Calculated minimum direct gaps of crystals that contain zinc

We report the minimum direct gaps of 16 crystals that contain zinc, calculated at the r2SCAN level with GPAW 26.7.0. Structural relaxation was done separately, with PBEsol. Unlike the other columns, the mean atomic mass follows from the composition.

\begin{tabular}{lrrr}
\hline
crystal & structure & minimum direct gap (eV) & mean atomic mass (u) \\
\hline
ZnCdF4 & Cmmm & 3.628 & 42.30 \\
ZnS & P4\_2/mnm & 2.927 & 48.72 \\
ZnPtF6 & R-3 & 2.698 & 46.81 \\
ZnGa4CdO8 & F-43m & 2.601 & 41.76 \\
MgZnO2 & P-6m2 & 2.551 & 30.42 \\
ZnSe & P4\_2/mnm & 2.069 & 72.18 \\
ZnSnO3 & R32 & 1.884 & 46.42 \\
ZnPbTeSe & P3m1 & 1.432 & 119.79 \\
ZnCd2Te3 & I-4m2 & 1.367 & 112.17 \\
ZnCd3Se2S2 & P3m1 & 1.337 & 78.08 \\
MgZn2CdO4 & Pm & 1.271 & 41.43 \\
ZnSiN2 & P3m1 & 1.181 & 30.37 \\
ZnCdSeS & P3m1 & 1.162 & 72.21 \\
CaZn2As2 & P-3m1 & 0.916 & 64.14 \\
MgZnSn2O6 & Pm & 0.787 & 42.31 \\
MgZn2Cd2HgO6 & Cm & 0.416 & 56.37 \\
\hline
\end{tabular}

ZnCdF4 shows the largest minimum direct gap in the table, at 3.628 eV, while MgZn2Cd2HgO6 shows the smallest, at 0.416 eV. Here the mean atomic mass and the minimum direct gap appear largely unrelated. ZnGa4CdO8 and MgZnSn2O6 have nearly the same mean atomic mass (41.76 u and 42.31 u) but clearly different minimum direct gaps (2.601 eV and 0.787 eV).

Whether each of these crystals can actually be made is not settled by such calculations, and some are known only on paper.